## A table of volume per atom and density for crystals that contain tungsten

We report the volume per atom and density of 16 crystals that contain tungsten, calculated at the r2SCAN+rVV10 level with VASP. Mean atomic masses follow directly from the chemical formulae and were not computed.

| crystal | mean atomic mass (u) | volume per atom (Å³) | density (g/cm³) |
|---|---|---|---|
| PtWTe4 (P2/m) | 148.22 | 26.395 | 9.32 |
| AgW (CsCl type) | 145.86 | 16.215 | 14.94 |
| WMo (P4/mmm) | 139.90 | 16.116 | 14.41 |
| W3Te4Se2 (P3m1) | 135.54 | 24.767 | 9.09 |
| TaWN (R3m) | 126.27 | 12.651 | 16.57 |
| WMo2 (CdI2 type) | 125.25 | 15.640 | 13.30 |
| WGe2 (I4/mmm) | 109.70 | 14.949 | 12.19 |
| W2Se3S (Pmn2_1) | 106.11 | 20.056 | 8.79 |
| WSe3 (P4/nmm) | 105.19 | 33.479 | 5.22 |
| WMoSe4 (Pmma) | 99.28 | 20.746 | 7.95 |
| WN (WC type) | 98.92 | 10.126 | 16.22 |
| ZrWSe4 (P2/m) | 98.49 | 22.570 | 7.25 |
| WSeS (P-6m2) | 98.29 | 19.310 | 8.45 |
| NbWS4 (C2/m) | 67.50 | 18.857 | 5.94 |
| VWMo2S8 (Pmm2) | 56.93 | 17.847 | 5.30 |
| W2MoO9 (P-3m1) | 50.64 | 13.693 | 6.14 |

In general, mean atomic mass and density rise together in this set. Compared with WN, W3Te4Se2 has a higher mean atomic mass (135.54 u versus 98.92 u) and yet a lower density (9.09 g/cm³ versus 16.22 g/cm³). The lower density of W3Te4Se2 compared with WN, despite heavier atoms, follows from the room its atoms occupy: the volume per atom is 24.767 Å³ against 10.126 Å³. Density is mean atomic mass divided by volume per atom.